Calculations with r2SCAN+rVV10 in VASP provide the band gap, volume per atom, density and lattice parameter c of 8 crystals of space group P-4m2 that contain carbon, which are set out in the table below.

| crystal | band gap (eV) | volume per atom (Å³) | density (g/cm³) | c (Å) |
|---|---|---|---|---|
| SiGe2C | 0.00 | 16.4 | 4.7 | 5.1503 |
| HfTaC2 | 0.00 | 14.7 | 10.8 | 4.9292 |
| Si3C | 0.00 | 14.6 | 2.7 | 4.9934 |
| SiPbC2 | 1.08 | 13.9 | 7.7 | 4.9019 |
| HfSiC2 | 0.00 | 13.0 | 7.4 | 4.7868 |
| SiSnC2 | 1.37 | 12.9 | 5.5 | 4.7281 |
| TiSiC2 | 0.80 | 11.7 | 3.5 | 4.6130 |
| GeSiC2 | 1.76 | 11.0 | 4.7 | 4.4500 |

The largest volume per atom in the table is found for SiGe2C, namely 16.4 Å³, and the smallest for GeSiC2, namely 11.0 Å³. In most cases, a crystal whose lattice parameter c is larger than that of another also has the larger volume per atom of the two, though some pairs depart from this pattern. Si3C runs against this tendency: its lattice parameter c of 4.9934 Å is larger than that of HfTaC2 (4.9292 Å), yet its volume per atom, 14.6 Å³, is smaller than the 14.7 Å³ found for HfTaC2.